Computed maximum gap near the Fermi level, maximum shift of a host atom and outward shift of the neighbours for point defects in crystals that contain molybdenum

Each row is one of 10 point defects in crystals that contain molybdenum, and the columns give its maximum gap near the Fermi level, maximum shift of a host atom and outward shift of the neighbours as calculated with rVV10 using the unnamed code.

| crystal | crystal structure | defect | max. gap near the Fermi level (eV) | max. shift of a host atom (Å) | mean outward shift of neighbours (Å) |
|---|---|---|---|---|---|
| MoSeS | Pnma | Se-on-S antisite, cell of 24 atoms | 0.80 | 0.0 | 0.023 |
| WMo3Te8 | P-6m2 | W-on-Mo antisite (site 2 of 2), cell of 36 atoms | 0.71 | 0.0 | 0.002 |
| WMo2Te4Se2 | P-6m2 | Mo-on-W antisite, cell of 36 atoms | 0.51 | 0.0 | 0.004 |
| Mo2SeS3 | Pm | Mo vacancy (next to 4 S and 2 Se), cell of 35 atoms | 0.47 | 0.1 | 0.002 |
| WMo3Te4Se4 | Imm2 | Se vacancy (next to 1 Mo and 2 W), cell of 23 atoms | 0.46 | 0.2 | -0.094 |
| MoTeS | Cm | S vacancy (site 3 of 3), cell of 26 atoms | 0.41 | 0.1 | -0.013 |
| WMoTe4 | C2/m | Te vacancy (site 1 of 4), cell of 23 atoms | 0.35 | 0.2 | -0.162 |
| WMo3Te7Se | P3m1 | Te vacancy (site 7 of 7), cell of 35 atoms | 0.34 | 0.3 | -0.258 |
| Mo2TeSeS2 | P3m1 | S-on-Se antisite, cell of 24 atoms | 0.25 | 0.0 | -0.027 |
| W2MoS6 | Cm | W-on-S antisite (site 2 of 6), cell of 36 atoms | 0.24 | 0.2 | -0.015 |

There is a clear tendency in the table. Crystals whose maximum shift of a host atom is larger usually have an outward shift of the neighbours that is smaller. One pair that goes against it is the Mo vacancy in Mo2SeS3 (maximum shift of a host atom 0.1 Å, outward shift of the neighbours 0.002 Å) and the S-on-Se antisite in Mo2TeSeS2 (maximum shift of a host atom 0.0 Å, outward shift of the neighbours -0.027 Å). The Mo vacancy in Mo2SeS3 has the larger maximum shift of a host atom, yet its outward shift of the neighbours is larger.